Calculated band gap and mean nearest-neighbour distance of crystals that contain yttrium

We calculate the band gap and mean nearest-neighbour distance of 8 crystals that contain yttrium. We use PBEsol and run the calculations in SIESTA. The table below shows the results. No calculation gives the mean atomic mass. We take it from the formula.

| crystal | mean atomic mass (u) | band gap (eV) | mean nearest-neighbour distance (Å) |
|---|---|---|---|
| Y2In3Cd3 (P-6m2) | 107.4 | 0.0 | 2.991 |
| YAuO2 (P6_3/mmc) | 79.5 | 2.7 | 2.087 |
| Y3PbS4 (Pm-3m) | 75.3 | 0.0 | 2.794 |
| Y3Mg2In (P-3m1) | 71.7 | 0.0 | 3.187 |
| LaYN2 (C2/m) | 64.0 | 0.0 | 2.470 |
| YAl (CsCl type) | 57.9 | 0.0 | 3.085 |
| YGaN2 (P4/mmm) | 46.7 | 0.0 | 2.316 |
| YScAlN3 (Imm2) | 33.8 | 0.4 | 2.160 |

Crystals with a larger mean nearest-neighbour distance mostly have a smaller band gap.